**Band gaps for a set of crystals that contain oxygen**

The band gaps listed here for 9 crystals that contain oxygen are calculated values (r2SCAN+rVV10, VASP 6.6.1). Geometries come from an earlier relaxation with r2SCAN. Mean atomic masses come from the chemical formulas, not from the calculations.

```
crystal,structure,band gap (eV),mean atomic mass (u)
Lu2TaNbO8,Immm,2.7,63
TiNbO4,Cm,0.0,34
Sr2RuSnO6,P4/mmm,0.0,49
Ca2SiO4,P-3m1,4.9,25
KClO3,P2_1/m,6.0,25
Na2TaNbO6,C2,4.3,42
NbSnPb2O6,I4/m,0.0,72
KLiNb2O6,R3,3.2,33
TaWO4,Cmmm,0.0,71
```

Crystals with a larger band gap tend to have a lower mean atomic mass. An exception: Lu2TaNbO8 has a larger band gap than TiNbO4 (2.7 eV against 0.0 eV), yet its mean atomic mass is higher (63 u against 34 u).